The data set covers 20 crystals of space group P6_3/mcm. Their density and mean nearest-neighbour distance are computed values, from PBE calculations run in VASP 6.6.1. Please note that the mean atomic mass is fixed by the formula alone and is not one of the calculated quantities.

| crystal | mean atomic mass (u) | density (g/cm³) | mean nearest-neighbour distance (Å) |
|---|---|---|---|
| La5AgPb3 | 158.2 | 8.024 | 3.31 |
| Ta3SnTe6 | 142.7 | 7.965 | 2.84 |
| La5Sn3 | 131.3 | 6.325 | 3.31 |
| Zr5CuPb3 | 126.8 | 9.522 | 2.87 |
| Ta5Si3 | 123.6 | 12.696 | 2.61 |
| Ta3SnSe6 | 113.5 | 7.738 | 2.65 |
| Zr5AgSb3 | 103.3 | 7.933 | 2.92 |
| Ta5P6 | 99.1 | 9.740 | 2.51 |
| Zr5CuSb3 | 98.3 | 7.801 | 2.84 |
| W5N6 | 91.2 | 14.098 | 2.12 |
| Ti5Sn3 | 74.4 | 6.427 | 2.75 |
| Sc5NiSb3 | 72.1 | 5.633 | 2.81 |
| Zr5Si3 | 67.5 | 5.802 | 2.75 |
| Nb5P6 | 59.1 | 5.785 | 2.51 |
| Ti3V2Ge3 | 57.9 | 6.307 | 2.56 |
| Nb5C6 | 48.8 | 6.742 | 2.21 |
| Li2Se3C | 43.8 | 3.792 | 2.18 |
| V5Si3 | 42.4 | 5.307 | 2.45 |
| Li2CS3 | 20.3 | 2.081 | 2.03 |
| Li2CO3 | 12.3 | 2.448 | 1.59 |

As a rule, though not without exception, a higher density is accompanied by a higher mean atomic mass in this set. W5N6 and La5Sn3 go against this tendency. The density of W5N6 is higher (14.098 g/cm³ compared with 6.325 g/cm³), but its mean atomic mass, at 91.2 u, is lower than the 131.3 u of La5Sn3. A larger volume per atom explains why La5Sn3 is less dense than W5N6 despite its heavier atoms. The values are 34.48 Å³ for La5Sn3 and 10.74 Å³ for W5N6. W5N6 has the highest density of all entries, at 14.098 g/cm³. At the other end is Li2CS3, with 2.081 g/cm³. La5Sn3 and Ti3V2Ge3 have nearly the same density (6.325 g/cm³ and 6.307 g/cm³) but clearly different values of mean atomic mass (131.3 u and 57.9 u).